The table lists the gap between filled and empty levels and maximum atomic spin moment of 10 point defects in crystals that contain barium, calculated with PBE in VASP 6.6.1.

| crystal | crystal structure | defect | gap between filled and empty levels (eV) | max. spin moment of an atom (μB) |
|---|---|---|---|---|
| BaSrTi2O6 | P4mm | V-doped, cell of 30 atoms | 0.00 | 0.8 |
| BaSrCa2N2Cl2 | R3m | Te-doped, cell of 32 atoms | 0.00 | 0.1 |
| Ba2SnO4 | Pbam | Ga-doped, cell of 28 atoms | 0.00 | 0.3 |
| BaCuB2O5 | C2 | H interstitial, cell of 28 atoms | 0.00 | 0.5 |
| Ba2TiPbO6 | P4mm | Ba vacancy, cell of 29 atoms | 0.00 | 0.2 |
| BaGeF6 | R-3m | Al-doped, +1.6% biaxial strain in the (0001) plane, cell of 32 atoms | 0.03 | 0.1 |
| BaSrF4 | R-3m | F vacancy (4-fold site), cell of 23 atoms | 0.42 | 0.1 |
| Ba2I2O | Ibam | 12.5% Te | 0.44 | 0.4 |
| BaCaW2O8 | I-4 | N-doped, cell of 24 atoms | 0.68 | 0.5 |
| BaI2 | Pnma | 6.25% Se | 0.79 | 0.4 |

Sorting the crystals by maximum atomic spin moment leaves the gap between filled and empty levels without any clear order, so the two appear unrelated in this set.